Table of densities of states near the Fermi level for crystals that contain copper

This table lists the densities of states near the Fermi level of 17 crystals that contain copper, as calculated with WC in SIESTA 5.4.2. The crystal structures had been relaxed with r2SCAN before these calculations. The mean atomic mass is not a calculated result but follows from the formula.

\begin{tabular}{lrrr}
\hline
crystal & structure & DOS within 0.2 eV of the Fermi level (states/eV per atom) & mean atomic mass (u) \\
\hline
LaCuPO & R-3m & 0.473 & 62.36 \\
CuAgHgPbS4 & I-4 & 0.183 & 88.43 \\
Al3Cu2Ag2 & I4mm & 0.201 & 60.54 \\
Cu3SbSe4 & I-42m & 0.310 & 78.54 \\
Al6CuRu2 & C2/m & 0.210 & 47.51 \\
Ni2CuSi & Heusler & 0.523 & 52.25 \\
Cu3SbS4 & P-43m & 0.233 & 55.08 \\
SrCuO2 & Cmcm & 0.170 & 45.79 \\
SrCu2Sb2 & P4/nmm & 0.315 & 91.65 \\
Ti2Cu5AgW2 & P4mm & 0.528 & 88.90 \\
Cu3SbTe4 & C2/m & 0.407 & 102.85 \\
Cs2CuPBr6 & P4/mmm & 0.163 & 83.98 \\
SrCu2O3 & Cmmm & 0.304 & 43.78 \\
Co2CuPdO4 & P2/m & 0.322 & 43.98 \\
InCuAg2Au & R3m & 0.292 & 118.22 \\
InCu3Ag2Sn2 & Pm & 0.330 & 94.83 \\
V7Cu & Im-3m & 1.310 & 52.52 \\
\hline
\end{tabular}

Across the table, knowing the mean atomic mass of a crystal says little about its density of states near the Fermi level. A similar mean atomic mass does not imply a similar density of states near the Fermi level: Ni2CuSi and V7Cu have 52.25 u and 52.52 u, but 0.523 states/eV per atom and 1.310 states/eV per atom.

These results do not establish that all of the crystals can be made, and some exist only on paper.